What this table holds is the band gap, surface energy, mean nearest-neighbour distance and electron affinity of 6 films that contain copper. None of it is measured: every value comes from WC calculations run in SIESTA.

| crystal | crystal structure | film | band gap (eV) | surface energy (J/m²) | mean nearest-neighbour distance (Å) | electron affinity (eV) |
|---|---|---|---|---|---|---|
| LiCuO2(100) | C2/m | 5.0 Å | 0.2 | 0.439 | 1.9032 | 5.84 |
| TlCuSe2(110) | I-42d | 4.1 Å | 0.3 | 0.334 | 2.4323 | 4.72 |
| ZnCu2GeSe2S2(010) | Pmn2_1 | 13.2 Å | 0.7 | 0.247 | 2.2950 | 4.44 |
| SrCuSb(11-20) | P6_3/mmc | 4.5 Å | 1.3 | 0.947 | 2.6986 | 2.40 |
| CuInS2(110) | I-42d | 3.9 Å | 1.3 | 0.487 | 2.3101 | 4.05 |
| GaCuSe2(110) | I-42d | 7.9 Å | 1.2 | 0.463 | 2.3896 | 3.95 |

On the whole, the larger the band gap, the smaller the electron affinity, as a rule rather than without fail. Compare CuInS2(110) with GaCuSe2(110). The band gap is larger for CuInS2(110) (1.3 eV against 1.2 eV), but the electron affinity of CuInS2(110) is larger (4.05 eV against 3.95 eV).